We take 8 crystals of space group P-6m2 that contain boron and compare their lattice parameter a, elastic constant C33 and maximum zone-centre phonon frequency without LO shift, calculated with PET-OMat-S using UPET.

| crystal | a (Å) | C33 (GPa) | max. phonon at Γ, no LO shift (cm⁻¹) |
|---|---|---|---|
| VWB4 | 2.9775 | 593.2 | 947 |
| Zn3Ge3B2C2 | 3.4719 | 115.4 | 624 |
| VBC | 2.7782 | 278.7 | 1029 |
| Cd3Ge3B2C2 | 3.5996 | 106.5 | 637 |
| TaWB4 | 3.0309 | 570.2 | 896 |
| VMoB4 | 2.9763 | 598.2 | 951 |
| ZrWB4 | 3.0680 | 578.6 | 879 |
| NbWB4 | 3.0365 | 563.3 | 883 |

The maximum zone-centre phonon frequency without LO shift spans from Zn3Ge3B2C2, at 624 cm⁻¹, to VBC, at 1029 cm⁻¹. Lattice parameter a and maximum zone-centre phonon frequency without LO shift roughly move against each other: where the lattice parameter a is larger, the maximum zone-centre phonon frequency without LO shift is mostly lower. Compare Cd3Ge3B2C2 and Zn3Ge3B2C2. The lattice parameter a of Cd3Ge3B2C2 is larger (3.5996 Å against 3.4719 Å), but its maximum zone-centre phonon frequency without LO shift is higher (637 cm⁻¹ against 624 cm⁻¹).